**A table of minimum optical phonon frequency, longitudinal speed of sound and Young's modulus for crystals that contain hafnium**

For this table we took 12 crystals that contain hafnium and ran PET-OMAD-S calculations in UPET to get their minimum optical phonon frequency, longitudinal speed of sound and Young's modulus.

```
crystal,min. optical phonon at Γ (cm⁻¹),longitudinal speed of sound (km/s),Young's modulus (GPa)
HfTi2WSi4 (Pm),123.44,6.13,251.00
Zr2HfN3 (Cm),125.58,6.65,361.34
HfMo3N4 (P-3m1),103.96,7.27,458.03
HfPt (Cmcm),92.79,3.95,167.83
Hf2TaC3 (I4/mmm),128.18,5.99,422.20
Zr5HfC3N3 (Cm),130.03,7.32,374.13
ZrHf2MoN4 (P3m1),79.69,6.25,330.34
Zr2HfC3 (I4/mmm),133.78,6.94,360.35
HfSnN2 (Ima2),60.93,3.87,76.82
Zr3HfAlN3 (P-6m2),41.58,6.43,275.74
Hf2NbCN2 (P3m1),103.88,6.30,403.08
SrHfSb2Te2 (P4mm),52.53,3.27,63.44
```

We saw longitudinal speed of sound follow Young's modulus in the main, so that a higher Young's modulus usually went with a higher longitudinal speed of sound. Take Hf2TaC3 and Zr2HfC3. Hf2TaC3 had a higher Young's modulus (422.20 GPa vs. 360.35 GPa) but a lower longitudinal speed of sound (5.99 km/s vs. 6.94 km/s), which went against the trend.